# Values of band gaps across crystals that contain yttrium

This table holds the band gaps for 8 crystals that contain yttrium. None of it is measured: the numbers were computed with r2SCAN+rVV10, using VASP 6.6.1. The crystal structures were relaxed beforehand with PBEsol, not with the method used for these values. The mean atomic mass is not a calculated result. It follows directly from the formula.

| crystal | structure | mean atomic mass (u) | band gap (eV) |
|---|---|---|---|
| YTaO4 | C2/c | 55.64 | 4.49 |
| YScNb2O8 | P2 | 37.31 | 3.79 |
| Y2O3 | P2_1/m | 45.16 | 3.31 |
| YSc3InN5 | Cmcm | 40.86 | 0.76 |
| YSc3InN5 | Cmmm | 40.86 | 0.67 |
| YRu3B2 | P6/mmm | 68.96 | 0.00 |
| YCo5 | P6/mmm | 63.93 | 0.00 |
| Y2Re4Si2BC | C2/m | 100.16 | 0.00 |

On the whole, the band gap goes down as the mean atomic mass goes up. Expect some exceptions. An exception to watch for is YTaO4. Its mean atomic mass of 55.64 u is above the 40.86 u of YSc3InN5 (Cmcm), and still its band gap (4.49 eV) is larger than that of YSc3InN5 (Cmcm) (0.76 eV). For the 3 entries that contain oxygen, the mean band gap comes to 3.86 eV. For all other entries it is 0.29 eV.